Band gaps of crystals that contain titanium

We ran HSE03 calculations in the unnamed code on 12 crystals that contain titanium, and what you see in the table are the resulting band gaps. Before these calculations, the crystal structures had already been relaxed with PBEsol. The mean atomic mass is set by the formula alone, and the calculations don't enter into it.

| crystal | structure | band gap (eV) | mean atomic mass (u) |
|---|---|---|---|
| SrTiO3 | cubic perovskite | 3.10 | 36.7 |
| TiTaO4 | Cmmm | 0.00 | 48.8 |
| HfTiO4 | F-43m | 5.54 | 48.4 |
| Hf2TiO6 | P-3m1 | 3.22 | 55.6 |
| SrZrTiPbO6 | Pmm2 | 3.42 | 53.0 |
| Ca2TiMoO6 | P4/mmm | 0.00 | 32.0 |
| TiPbTeO2 | I4mm | 0.00 | 82.9 |
| Sr2TiGeO6 | P-3m1 | 3.90 | 39.2 |
| SrTiO3 | I4/mcm | 3.20 | 36.7 |
| SrCaTi2O6 | P4/mmm | 3.14 | 31.9 |
| Sr2ZrTiO6 | P4/mmm | 3.10 | 41.0 |
| TiO2 | P3_121 | 4.83 | 26.6 |

If you try to match band gap against mean atomic mass, nothing systematic comes out here.